# Gallium vacancies in crystals that contain nitrogen: maximum shift of a host atom and outward shift of the neighbours

All maximum shift of a host atom and outward shift of the neighbours values in the following table come from MACE-MPA-0 calculations in MACE 0.3.16. The table covers 13 gallium vacancies in crystals that contain nitrogen.

| crystal | crystal structure | defect | max. shift of a host atom (Å) | mean outward shift of neighbours (Å) |
|---|---|---|---|---|
| Ga4In2As3N3 | P3m1 | Ga vacancy (site 4 of 4), cell of 35 atoms | 0.673 | 0.67 |
| Al2GaInN4 | Cm | Ga vacancy (site 2 of 2), cell of 31 atoms | 0.402 | 0.27 |
| Ga2InN3 | P3m1 | Ga vacancy (site 4 of 4), cell of 35 atoms | 0.392 | 0.37 |
| AlGa2In3N6 | Cm | Ga vacancy (site 1 of 2), cell of 35 atoms | 0.338 | 0.22 |
| Ga4InN5 | R3m | Ga vacancy (site 4 of 4), cell of 29 atoms | 0.322 | 0.28 |
| Ga3InN4 | Pm | Ga vacancy (site 3 of 3), cell of 31 atoms | 0.306 | 0.22 |
| AlGaIn2N4 | Pm | Ga vacancy, cell of 31 atoms | 0.277 | 0.22 |
| Al4GaN5 | R3m | Ga vacancy, cell of 39 atoms | 0.234 | 0.14 |
| AlGaInN3 | Pmm2 | Ga vacancy, cell of 23 atoms | 0.207 | 0.19 |
| GaN | zinc blende | Ga vacancy, cell of 31 atoms | 0.204 | 0.20 |
| Ga5InN6 | Cm | Ga vacancy (site 4 of 5), cell of 23 atoms | 0.186 | 0.12 |
| ScGaN2 | R-3m | Ga vacancy, cell of 27 atoms | 0.158 | 0.15 |
| GaAl3N4 | R-3m | Ga vacancy, cell of 31 atoms | 0.097 | 0.10 |

Of all entries, the Ga vacancy in Ga4In2As3N3 has the largest maximum shift of a host atom, at 0.673 Å, and the Ga vacancy in GaAl3N4 the smallest, at 0.097 Å. On the whole, maximum shift of a host atom rises with outward shift of the neighbours in this table, though not in every case. Among the exceptions I count the Ga vacancy in GaN and the Ga vacancy in Al4GaN5. Here the crystal with the larger outward shift of the neighbours, the Ga vacancy in GaN (0.20 Å against 0.14 Å), has the smaller maximum shift of a host atom (0.204 Å against 0.234 Å).